### Values of density and Fermi velocity in a set of crystals of space group I-4m2

We calculated the density and Fermi velocity of 10 crystals of space group I-4m2 with PBE, using CP2K 2026.2, and list them in the following table.

```
crystal  density (g/cm³)  mean Fermi velocity (×10⁵ m/s)
MgCdSi               4.0                             7.0
GaSi                 4.7                            11.3
GaGe                 6.0                            10.7
GaIn                 6.2                            12.6
PdSiGe               6.4                             7.3
NbAl2Ru              6.7                             3.7
SiPb                 7.9                            11.7
TaAl2Ru              9.1                             4.5
PdPtGe              12.1                             9.4
PtGe                12.6                             7.1
```

Compared across the table, Fermi velocity and density follow no evident pattern. The density is highest for PtGe, at 12.6 g/cm³, and lowest for MgCdSi, at 4.0 g/cm³. A mean density of 5.8 g/cm³ holds for the 4 crystals that contain silicon, compared with 8.8 g/cm³ for the remaining ones.